The table lists the mean nearest-neighbour distance and shear modulus of 10 crystals that contain oxygen, which I calculated with SevenNet-0 in SevenNet.

```
crystal             structure  mean nearest-neighbour distance (Å)  shear modulus (GPa)
Zr2HfSi3O12                P2                               1.7253                 24.5
Mg3Zn4CdO8                 Pm                               2.0049                 39.1
CaTi2PbO6                Pmm2                               1.9731                 36.6
ThSn2O6                 P-31m                               2.1248                 57.2
MgZnO2                   Cmmm                               1.9739                 34.4
BaSrO4                   Pmmn                               1.8897                 36.5
NbSbO5                 Cmc2_1                               1.9572                 25.4
MgZn6O7                    Cm                               1.9999                 38.0
BaPbO3       cubic perovskite                               2.3599                 61.5
Ti2AlGaO6                  R3                               1.9405                 55.3
```

Broadly, the mean nearest-neighbour distance rises with the shear modulus across the table, though not in every case. An exception to this tendency: Ti2AlGaO6 has a shear modulus of 55.3 GPa, above the 34.4 GPa of MgZnO2, but its mean nearest-neighbour distance (1.9405 Å) is smaller than that of MgZnO2 (1.9739 Å). BaSrO4 likewise does not follow the tendency when compared with NbSbO5. Its shear modulus is higher (36.5 GPa versus 25.4 GPa), but its mean nearest-neighbour distance is smaller (1.8897 Å versus 1.9572 Å). Of all entries, BaPbO3 shows the largest mean nearest-neighbour distance, at 2.3599 Å, while the smallest mean nearest-neighbour distance belongs to Zr2HfSi3O12, at 1.7253 Å.

Whether every crystal here can be made is not something these calculations show. Some of them exist only on paper.